Results for point defects in crystals that contain indium: maximum atomic spin moment and gap between filled and empty levels

The table below lists maximum atomic spin moment and gap between filled and empty levels for 10 point defects in crystals that contain indium, all calculated with HSE06 in the unnamed code. The geometries come from an earlier relaxation with r2SCAN.

```
crystal     crystal structure                                      defect  max. spin moment of an atom (μB)  gap between filled and empty levels (eV)
Al5In3N8                   Pm   N vacancy (site 3 of 8), cell of 31 atoms                              0.04                                      0.00
AlGa2InO6                  R3                  Hg-doped, cell of 40 atoms                              0.19                                      0.00
Ga3InN4                P6_3mc            N interstitial, cell of 49 atoms                              0.25                                      1.42
Al2InN3                    Cm     far pair of C dopants, cell of 36 atoms                              0.40                                      0.97
TaInO4                   P2/c                                     3.12% P                              0.45                                      2.06
InAlN2                    R3m                In vacancy, cell of 27 atoms                              0.61                                      1.26
Sc2GaInO6                  R3  Sc vacancy (site 2 of 2), cell of 39 atoms                              0.67                                      1.66
GaIn3P4                    Cm                  Ti-doped, cell of 32 atoms                              0.75                                      1.24
Al2Ga3InN6                 Cm                                    16.7% Mn                              3.34                                      1.59
InGaZnO4                  R3m                  Mn-doped, cell of 49 atoms                              3.62                                      2.39
```

As a rule, crystals with a larger maximum atomic spin moment here also have a larger gap between filled and empty levels, though not every pair follows it. The tendency does not hold for Ti-doped GaIn3P4 compared with TaInO4 with 3.12% P. Although the maximum atomic spin moment of Ti-doped GaIn3P4 is larger, at 0.75 μB against 0.45 μB, its gap between filled and empty levels of 1.24 eV is smaller than the 2.06 eV of TaInO4 with 3.12% P. The largest maximum atomic spin moment in the table belongs to Mn-doped InGaZnO4 (3.62 μB), the smallest to the N vacancy in Al5In3N8 (0.04 μB).